Minimum direct gap, electron affinity and ionisation energy across sheets that contain gallium

Here are 9 sheets that contain gallium. We calculated their minimum direct gap, electron affinity and ionisation energy with LDA, using VASP. The structures weren't relaxed with the same method. That was done beforehand with PBE+D3(BJ).

<table>
<tr><th>crystal</th><th>form</th><th>minimum direct gap (eV)</th><th>electron affinity (eV)</th><th>ionisation energy (eV)</th></tr>
<tr><td>GaSbTeSe2</td><td>2 layers</td><td>0.414</td><td>4.99</td><td>5.2</td></tr>
<tr><td>GaInS2</td><td>2 layers</td><td>1.461</td><td>4.73</td><td>6.1</td></tr>
<tr><td>GaTe</td><td>single layer</td><td>1.809</td><td>4.12</td><td>5.5</td></tr>
<tr><td>GaInSe2</td><td>4 layers</td><td>0.610</td><td>5.12</td><td>5.7</td></tr>
<tr><td>GaSe</td><td>3 layers</td><td>1.087</td><td>4.47</td><td>5.5</td></tr>
<tr><td>GaS</td><td>3 layers</td><td>1.756</td><td>4.28</td><td>6.0</td></tr>
<tr><td>GaInTeSe</td><td>2 layers</td><td>0.848</td><td>4.63</td><td>5.4</td></tr>
<tr><td>GaInSeS</td><td>single layer</td><td>1.200</td><td>4.84</td><td>6.0</td></tr>
<tr><td>Ga2Te2ICl</td><td>4 layers</td><td>1.399</td><td>4.43</td><td>5.8</td></tr>
</table>

The minimum direct gap runs from 0.414 eV for GaSbTeSe2 up to 1.809 eV for GaTe. The minimum direct gap and the electron affinity mostly pull in opposite directions. The crystals with the larger minimum direct gap tend to have the smaller electron affinity.

The trend isn't perfect. Compare GaInS2 with GaSe. Minimum direct gap: 1.461 eV and 1.087 eV. Electron affinity: 4.73 eV and 4.47 eV. So GaInS2 has the larger minimum direct gap, but its electron affinity is larger. Average the minimum direct gap over the 5 crystals that contain selenium. You get 0.832 eV. Over the rest, 1.606 eV.